### Computed band gaps across crystals of space group P3m1

For 9 crystals of space group P3m1, the table gives band gaps. The values come from optB86b-vdW calculations that I run in VASP 6.6.1. The geometries are those relaxed with r2SCAN, a separate step with another method. Unlike the other columns, the mean atomic mass follows directly from the formula.

| crystal | band gap (eV) | mean atomic mass (u) |
|---|---|---|
| Al5GaN6 | 2.933 | 24.1 |
| ScAlB2N4 | 1.944 | 18.7 |
| Al5GaP6 | 1.527 | 32.5 |
| Al5GaAs6 | 1.291 | 54.5 |
| AlGa2As3 | 0.714 | 65.2 |
| Al5GaSb6 | 0.638 | 77.9 |
| SiGe5 | 0.279 | 65.2 |
| Si3Sn2Pb3 | 0.000 | 117.9 |
| TaNbC | 0.000 | 95.3 |

Take Al5GaN6 2.933 eV, Al5GaP6 1.527 eV, Al5GaAs6 1.291 eV, Al5GaSb6 0.638 eV: one element moves down its group, and each step lowers the band gap. The band gap and the mean atomic mass mostly run against each other. A larger band gap usually comes with a lower mean atomic mass.

Against this tendency, Al5GaN6 has a larger band gap than ScAlB2N4 (2.933 eV against 1.944 eV) and yet a higher mean atomic mass (24.1 u against 18.7 u). The crystals that contain aluminium (6 of them) have a mean band gap of 1.508 eV, the others one of 0.093 eV.